Minimum direct gaps for a set of crystals that contain strontium

The values in the table below are the minimum direct gaps of 10 crystals that contain strontium, calculated with AM05 using VASP. I should add that the structures used here had already been relaxed with PBEsol. I included the mean atomic mass, though it comes from the formula alone and not from the calculations.

```
crystal     structure  minimum direct gap (eV)  mean atomic mass (u)
SrSc2ZrO6         R32                    3.151                 36.48
Sr2ZrHfO6      P4/mmm                    3.705                 54.09
Sr2TiSnO6      P4/mmm                    3.009                 43.78
Ba3SrNb2O9      P-3m1                    3.041                 55.29
Sr3Zr2TiO9       Cmmm                    2.821                 42.48
SrHfSe3          P4mm                    0.961                100.60
BaSrTi2O6        Imm2                    1.999                 41.67
SrPbSb4O12      P-31m                    2.933                 54.10
Ba3SrTa2O9      P-3m1                    3.527                 67.03
SrHfO3       P6_3/mmc                    3.681                 62.82
```

Sr2ZrHfO6 comes out with the largest minimum direct gap in the table (3.705 eV), and SrHfSe3 with the smallest minimum direct gap (0.961 eV). The mean atomic mass and the minimum direct gap do not seem to be connected in any obvious way here.

Keep in mind that these calculations say nothing about whether every one of these crystals can be made, and some are known only on paper.